This table gives the minimum direct gap and effective electron mass of 6 crystals of space group P3m1 as calculated with revPBE in PySCF 2.15.1. Before these calculations, the crystal structures had been relaxed with PBE. No calculation enters the mean atomic mass, which follows from the composition given by each formula.

| crystal | minimum direct gap (eV) | mean atomic mass (u) | electron mass (mₑ) |
|---|---|---|---|
| YScGaN3 | 1.871 | 40.93 | 0.376 |
| ScAl2InN4 | 1.707 | 33.72 | 0.287 |
| Tl9Sb2AsS9 | 1.558 | 116.50 | 0.577 |
| YAl2InN4 | 1.489 | 39.21 | 0.221 |
| ScGaInN3 | 1.000 | 45.25 | 0.154 |
| Si7Ge5 | 0.739 | 46.65 | 0.282 |

As a rule, where the minimum direct gap is larger, the effective electron mass is larger too. YScGaN3 and Tl9Sb2AsS9 go against this tendency: YScGaN3 has the larger minimum direct gap (1.871 eV against 1.558 eV), yet its effective electron mass is smaller, 0.376 mₑ against 0.577 mₑ. In the effective electron mass column, the top value is found for Tl9Sb2AsS9 and the bottom value for ScGaInN3, 0.577 mₑ and 0.154 mₑ respectively.